Computed band gap and surface energy in films with (010) faces that contain phosphorus

The table below lists the band gap and surface energy of 16 films with (010) faces that contain phosphorus, which I calculated with PBEsol in VASP.

```
crystal           crystal structure    film  band gap (eV)  surface energy (J/m²)
GaInAsP(010)                     Cm   4.1 Å          1.618                  0.531
Ga2In2BiP3(010)                  Cm   6.1 Å          0.177                  0.560
AlGaIn3P5(010)                 Imm2   4.0 Å          1.594                  0.630
Al2In2As3P(010)                  Cm   8.2 Å          1.125                  0.671
AlIn4As2P3(010)                  Cm   6.2 Å          0.510                  0.719
Ga2In3As2P3(010)               Imm2   6.1 Å          0.000                  0.719
GaIn2AsP2(010)                 Imm2   6.1 Å          0.387                  0.761
AlB2AsP2(010)                  Imm2   3.4 Å          0.000                  0.788
AlGa2InP4(010)                   Cm   5.9 Å          1.092                  0.791
AlGa2As2P(010)                   Cm   5.9 Å          0.228                  0.834
Al5InAs3P3(010)                  Cm  17.9 Å          0.854                  0.844
Ni2AsP(010)                    C2/m   8.7 Å          0.000                  1.154
ScMnNi2P2(010)               Pmc2_1  20.6 Å          0.000                  1.913
Ta2As3P(010)                     Cm   5.0 Å          0.000                  1.931
TiMoP2(010)                    Imm2   6.6 Å          0.000                  2.487
Ta2Mo2AsP3(010)                  Cm   6.6 Å          0.000                  2.593
```

There was a general tendency for a higher surface energy to go with a smaller band gap. This did not hold for Al5InAs3P3(010) compared with Ga2In3As2P3(010). With a higher surface energy of 0.844 J/m² against 0.719 J/m², Al5InAs3P3(010) still had a larger band gap, 0.854 eV against 0.000 eV.